**Calculated formation energy and mean nearest-neighbour distance of crystals of four elements**

For this exercise, the formation energy and mean nearest-neighbour distance of 13 crystals of four elements were calculated with PBE+D3(BJ), using CP2K 2026.2, and collected in the table below. We obtained the mean atomic mass from the formula of each crystal, not from the calculations.

| crystal | formation energy (eV/atom) | mean nearest-neighbour distance (Å) | mean atomic mass (u) |
|---|---|---|---|
| LaBiSe2O (P4/nmm) | -1.7176 | 2.6160 | 104.37 |
| LiAlBr2Cl2 (Cm) | -1.6204 | 2.4117 | 44.10 |
| AuBiH4O4 (P2/m) | -0.8149 | 1.2308 | 47.40 |
| Zn3CdTe2S2 (Amm2) | -0.5643 | 2.4686 | 78.48 |
| Cd6Te3SeS2 (P31m) | -0.5407 | 2.6383 | 100.03 |
| AlGa2AsN2 (I-4m2) | -0.5199 | 2.0493 | 44.89 |
| CdHgTeSe (Pmm2) | -0.2780 | 2.7213 | 129.89 |
| In6SbAsP4 (C2) | -0.1531 | 2.5931 | 84.12 |
| In4SbAs2P (Cm) | -0.1254 | 2.6285 | 95.23 |
| Al2In2Sb3As (Cmm2) | -0.0922 | 2.6193 | 90.48 |
| GaIn2Sb2As (P3m1) | -0.0681 | 2.6887 | 102.97 |
| ZnHgNCl (P3m1) | 0.1055 | 2.1425 | 78.86 |
| AlAuPbAs2 (Pmmm) | 0.2856 | 2.6903 | 116.20 |

At one end of the range stood CdHgTeSe, with a mean nearest-neighbour distance of 2.7213 Å, the largest mean nearest-neighbour distance in the table. At the other end stood AuBiH4O4, with 1.2308 Å. As a rule, though not without exceptions, the crystals with the higher mean atomic mass were also those with the larger mean nearest-neighbour distance. For LaBiSe2O compared with Cd6Te3SeS2, the tendency was reversed. The mean atomic mass was 104.37 u against 100.03 u, while the mean nearest-neighbour distance was 2.6160 Å against 2.6383 Å, so LaBiSe2O had the higher mean atomic mass and still the smaller mean nearest-neighbour distance.